The table lists the density and volume per atom of 12 crystals that contain ruthenium, calculated with PBE in VASP.

| crystal | density (g/cm³) | volume per atom (Å³) |
|---|---|---|
| Hg2Ru2O7 (Fd-3m) | 8.66 | 12.467 |
| CoRhRu (Imm2) | 11.31 | 12.863 |
| Sr2HfRuO6 (P4/mbm) | 6.97 | 13.128 |
| AlInCo4Ru2 (R-3m) | 9.04 | 13.304 |
| Ni2PtRuSi4 (Pm) | 8.12 | 13.435 |
| RuMoSi4 (Cmme) | 6.37 | 13.441 |
| Ti2Al2Ni2CuRu (P4mm) | 6.61 | 13.564 |
| AlRu2Ge (P4/mmm) | 9.20 | 13.619 |
| Pt2Ru3 (I4/mmm) | 15.88 | 14.499 |
| CoPtRuSi6 (Imm2) | 6.57 | 14.700 |
| NbRu (CsCl type) | 10.10 | 15.945 |
| KLaRu2S6 (P4/mmm) | 4.58 | 20.758 |

The volume per atom ranges from 12.467 Å³ for Hg2Ru2O7 to 20.758 Å³ for KLaRu2S6. No clear relation between volume per atom and density is apparent in this table. Dividing the mean atomic mass in u by the volume per atom in Å³ and multiplying by 1.6605 gives the density in g/cm³. Although the volume per atom of Pt2Ru3 (14.499 Å³) is close to that of CoPtRuSi6 (14.700 Å³), the density is 15.88 g/cm³ for Pt2Ru3 and 6.57 g/cm³ for CoPtRuSi6.

Whether each of these crystals can actually be made is not shown by such calculations. Some are known only on paper.